## Results for films that contain carbon: ionisation energy, band gap and electron affinity

The table below lists the ionisation energy, band gap and electron affinity of 14 films that contain carbon, all calculated with HSE06@PBE in GPAW 26.7.0. The structures used here come from an earlier relaxation with r2SCAN.

| crystal | crystal structure | film | ionisation energy (eV) | band gap (eV) | electron affinity (eV) |
|---|---|---|---|---|---|
| NaCNO(11-20) | R3m | 5.2 Å | 6.981 | 5.7 | 1.288 |
| Al4CO4(110) | Cmc2_1 | 9.6 Å | 4.758 | 1.0 | 3.763 |
| LiC(100) | Immm | 7.3 Å | 6.879 | 4.8 | 2.052 |
| KSeCN(010) | Pbcm | 10.0 Å | 6.217 | 4.6 | 1.616 |
| Cs2PtC2(11-20) | P-3m1 | 8.6 Å | 2.813 | 1.3 | 1.465 |
| CaC2(110) | I4/mmm | 10.8 Å | 5.825 | 2.8 | 3.014 |
| LiHC2O2(010) | P-1 | 4.7 Å | 7.284 | 4.4 | 2.835 |
| SrC2(110) | I4/mmm | 14.6 Å | 5.527 | 2.9 | 2.595 |
| KCSN(010) | Pbcm | 13.1 Å | 6.655 | 5.3 | 1.311 |
| Ag2CO3(001) | P2_1/m | 14.8 Å | 7.394 | 2.1 | 5.264 |
| Al2CO(11-20) | P-6m2 | 5.2 Å | 5.392 | 2.7 | 2.702 |
| BaMgC2O6(11-20) | R-3m | 10.1 Å | 7.939 | 5.9 | 2.008 |
| CO2(100) | P4_12_12 | 8.1 Å | 9.617 | 6.9 | 2.730 |
| MgAl2C2(10-11) | P-3m1 | 7.9 Å | 4.056 | 2.2 | 1.845 |

- In terms of band gap, Al4CO4(110) sits at the low end with 1.0 eV and CO2(100) at the high end with 6.9 eV.
- There is a rough trend that the band gap is larger where the ionisation energy is higher.
- Ag2CO3(001) and KSeCN(010) go the other way. Although the ionisation energy of Ag2CO3(001) (7.394 eV) is higher than that of KSeCN(010) (6.217 eV), the band gap of Ag2CO3(001) (2.1 eV) is smaller than that of KSeCN(010) (4.6 eV).
- LiHC2O2(010) and KCSN(010) are a further case. With an ionisation energy of 7.284 eV against 6.655 eV, LiHC2O2(010) has the higher ionisation energy, and still its band gap is smaller: 4.4 eV for LiHC2O2(010), 5.3 eV for KCSN(010).
- If we split the table, the 3 crystals that contain aluminium average 2.0 eV in band gap, and the remaining ones 4.2 eV.